Calculations with PBE in SIESTA were carried out for 12 crystals of space group I4/m. The resulting volume per atom and formation energy are summarized in the table. Compared with measurements, volumes from PBE are usually slightly too large, and densities slightly too low.

```json
[
  {"crystal": "Zr4HfSe10", "volume per atom (Å³)": 24.377, "formation energy (eV/atom)": -1.042},
  {"crystal": "Nb4CN4", "volume per atom (Å³)": 11.732, "formation energy (eV/atom)": -1.043},
  {"crystal": "RuSnPb2O6", "volume per atom (Å³)": 13.658, "formation energy (eV/atom)": -1.136},
  {"crystal": "Co4NiSi10", "volume per atom (Å³)": 13.026, "formation energy (eV/atom)": -0.420},
  {"crystal": "Ba2LaVO6", "volume per atom (Å³)": 15.525, "formation energy (eV/atom)": -2.956},
  {"crystal": "Na4IrO4", "volume per atom (Å³)": 13.959, "formation energy (eV/atom)": -1.319},
  {"crystal": "Sr2MgMoO6", "volume per atom (Å³)": 12.746, "formation energy (eV/atom)": -2.763},
  {"crystal": "Ca2RuSnO6", "volume per atom (Å³)": 12.596, "formation energy (eV/atom)": -1.975},
  {"crystal": "Na4RuO4", "volume per atom (Å³)": 13.832, "formation energy (eV/atom)": -1.334},
  {"crystal": "Ca2MgMoO6", "volume per atom (Å³)": 11.923, "formation energy (eV/atom)": -2.709},
  {"crystal": "Na4PtO4", "volume per atom (Å³)": 13.936, "formation energy (eV/atom)": -1.217},
  {"crystal": "Sr2TiMoO6", "volume per atom (Å³)": 12.560, "formation energy (eV/atom)": -2.874}
]
```

Values of the formation energy range from -2.956 eV/atom for Ba2LaVO6 to -0.420 eV/atom for Co4NiSi10. No clear relation between volume per atom and formation energy is apparent in this table. The formation energy of Nb4CN4 is -1.043 eV/atom, that of Ca2MgMoO6 is -2.709 eV/atom, although their volumes per atom are close, at 11.732 Å³ and 11.923 Å³.